# Table of band gap, electron affinity and surface energy for films with (110) faces

The table below lists band gap, electron affinity and surface energy for 10 films with (110) faces, calculated with PBE+D3(BJ) in CP2K 2026.2.

| crystal | crystal structure | film | band gap (eV) | electron affinity (eV) | surface energy (J/m²) |
|---|---|---|---|---|---|
| LiCl(110) | rock salt | 3.6 Å | 5.209 | 1.878 | 0.480 |
| CaHF(110) | half-Heusler | 7.6 Å | 4.385 | 0.673 | 0.761 |
| KF(110) | rock salt | 5.6 Å | 4.315 | 1.081 | 0.577 |
| RbKIBr(110) | P4/mmm | 14.1 Å | 4.097 | 1.665 | 0.177 |
| In2Si2O7(110) | C2/m | 10.3 Å | 2.074 | 5.317 | 1.035 |
| AlAs(110) | zinc blende | 4.1 Å | 1.870 | 3.613 | 0.813 |
| ZnCdTe2(110) | I-42d | 8.9 Å | 1.721 | 3.500 | 0.395 |
| InP(110) | zinc blende | 10.5 Å | 1.091 | 4.181 | 0.819 |
| CuI(110) | zinc blende | 6.3 Å | 0.866 | 4.025 | 0.247 |
| InAs(110) | zinc blende | 8.6 Å | 0.811 | 4.073 | 0.636 |

The largest band gap in the table belongs to LiCl(110) at 5.209 eV, the smallest to InAs(110) at 0.811 eV. Electron affinity and band gap tend to move in opposite directions: where electron affinity is larger, band gap is usually smaller. Compare In2Si2O7(110) and CuI(110): In2Si2O7(110) has the larger electron affinity (5.317 eV, 4.025 eV), yet its band gap of 2.074 eV is larger than that of CuI(110), 0.866 eV. The same deviation appears for LiCl(110) and KF(110). With 1.878 eV against 1.081 eV, the electron affinity of LiCl(110) is larger. Its band gap, 5.209 eV, is nevertheless larger than that of KF(110), 4.315 eV. Averaged over the 3 crystals that contain indium, band gap is 1.325 eV. Over the other crystals it is 3.209 eV.